## Results for crystals that contain phosphorus: longitudinal speed of sound and elastic constant C12

We calculated longitudinal speed of sound and elastic constant C12 for 9 crystals that contain phosphorus with PBEsol in Quantum ESPRESSO, and the results are collected in the table below.

| crystal | structure | longitudinal speed of sound (km/s) | C12 (GPa) |
|---|---|---|---|
| AlGa3P4 | P-4m2 | 6.44 | 32 |
| InB2AsP2 | P3m1 | 5.70 | 30 |
| ZrCoP | half-Heusler | 6.71 | 114 |
| Li3P | Fm-3m | 7.68 | 34 |
| In2AsP | P3m1 | 4.34 | 46 |
| In4SbAs2P | R3m | 3.97 | 39 |
| Y4AsPS3 | P-6m2 | 5.19 | 65 |
| Ga3As2P | P3m1 | 5.27 | 45 |
| AlGa2SbP2 | I-4m2 | 5.47 | 29 |

We could not find any clear link between longitudinal speed of sound and elastic constant C12 in these results. The highest elastic constant C12 in the table belongs to ZrCoP, at 114 GPa, and the lowest to AlGa2SbP2, at 29 GPa.